### The static permittivity, volume per atom and refractive index of selected crystals that contain oxygen, as calculated

What follows is a table of static permittivity, volume per atom and refractive index for 7 crystals that contain oxygen, computed with VASP 6.6.1 at the PBEsol level.

```json
[
  {"crystal": "NbBO4", "structure": "I4_1/amd", "static relative permittivity": 17, "volume per atom (Å³)": 8.829, "long-wavelength refractive index": 2.4},
  {"crystal": "ZnBe3O4", "structure": "Pm", "static relative permittivity": 8, "volume per atom (Å³)": 8.037, "long-wavelength refractive index": 1.9},
  {"crystal": "AlGaO3", "structure": "R3c", "static relative permittivity": 13, "volume per atom (Å³)": 9.114, "long-wavelength refractive index": 1.9},
  {"crystal": "TiSnO4", "structure": "F-43m", "static relative permittivity": 5, "volume per atom (Å³)": 26.569, "long-wavelength refractive index": 1.6},
  {"crystal": "Mg2SiO4", "structure": "spinel", "static relative permittivity": 8, "volume per atom (Å³)": 9.410, "long-wavelength refractive index": 1.7},
  {"crystal": "KLiTa2O6", "structure": "C2", "static relative permittivity": 13, "volume per atom (Å³)": 13.773, "long-wavelength refractive index": 1.9},
  {"crystal": "GeCO4", "structure": "F-43m", "static relative permittivity": 7, "volume per atom (Å³)": 14.963, "long-wavelength refractive index": 1.6}
]
```

Across the table, crystals with a larger volume per atom tend to have a lower refractive index, although the trend is not strict. Set against ZnBe3O4, NbBO4 breaks the pattern: with 8.829 Å³ its volume per atom is larger than the 8.037 Å³ of ZnBe3O4, but with 2.4 its refractive index is higher than the 1.9 of ZnBe3O4. Among the crystals listed, the largest volume per atom belongs to TiSnO4 (26.569 Å³) and the smallest volume per atom to ZnBe3O4 (8.037 Å³).